The table lists the net spin moment per atom, degree of spin polarisation near the Fermi level and density of states near the Fermi level of 9 crystals that contain cobalt. All values were calculated with PBEsol in VASP 6.6.1.

| crystal | structure | net moment per atom (μB) | degree of spin polarisation (%) | DOS within 0.2 eV of the Fermi level (states/eV per atom) |
|---|---|---|---|---|
| Mn3Co3Pd | R3 | 0.342 | 11.98 | 1.431 |
| Mn3Co5 | P3m1 | 0.468 | 6.41 | 1.403 |
| Fe2Co5Pd3 | P3m1 | 1.418 | 60.23 | 1.180 |
| Mn2CoNiSb2 | R3m | 1.167 | 96.54 | 0.358 |
| KLaCo2O6 | P4/mmm | 0.482 | 72.83 | 0.667 |
| Mn3Co3Sn2 | P-4m2 | 1.521 | 57.55 | 1.078 |
| Fe2Co3Ag3 | P4mm | 1.286 | 54.90 | 0.764 |
| Co7Ru | P4/mmm | 1.135 | 28.24 | 1.426 |
| TmCo3Ag2 | P6/mmm | 0.716 | 24.45 | 2.462 |

For density of states near the Fermi level, TmCo3Ag2 stands at the top with 2.462 states/eV per atom. Mn2CoNiSb2 stands at the bottom with 0.358 states/eV per atom. The degree of spin polarisation near the Fermi level largely runs against the density of states near the Fermi level. Crystals with a higher density of states near the Fermi level mostly show a lower degree of spin polarisation near the Fermi level. Compare Fe2Co5Pd3 with Fe2Co3Ag3. The density of states near the Fermi level of Fe2Co5Pd3 is higher, at 1.180 states/eV per atom against 0.764 states/eV per atom. But its degree of spin polarisation near the Fermi level is higher, at 60.23 % against 54.90 %.